# Computed formation energy and net spin moment per atom of selected crystals that contain lithium

Using PBE+U in VASP, I worked out the formation energy and net spin moment per atom for 12 crystals that contain lithium, and these calculated values make up the table below. The mean atomic mass in the table is not a calculated result, as it follows directly from the chemical formula. These results do not show whether all of the crystals can be made in practice, and some of them have only been proposed on paper.

```
crystal      structure  formation energy (eV/atom)  net moment per atom (μB)  mean atomic mass (u)
LiMn4Ni3O12        R-3                      −1.548                      0.85                  29.7
LiFeRhO4          Imma                      −1.648                      0.57                  32.8
LiCoAsO4          Pnma                      −1.818                      0.00                  29.3
Li3VZn4O8         C2/m                      −1.973                      0.00                  28.8
Li2VAgO4        Pmn2_1                      −2.081                      0.00                  29.6
LiCo2F6         P4_2nm                      −2.504                      0.11                  26.5
LiTaFeO4        P4_122                      −2.666                      0.00                  44.0
NaLiNiF4        P4_122                      −2.764                      0.29                  23.5
Li2CrCoF7         C2/m                      −2.855                      0.27                  23.4
Li4CoF7          I-4m2                      −2.870                      0.00                  18.3
Li2EuSi6O14         C2                      −3.120                      0.30                  24.3
LiVF5             C2/c                      −3.124                      0.14                  21.8
```

Knowing the net spin moment per atom of a crystal in this table does not say much about its formation energy.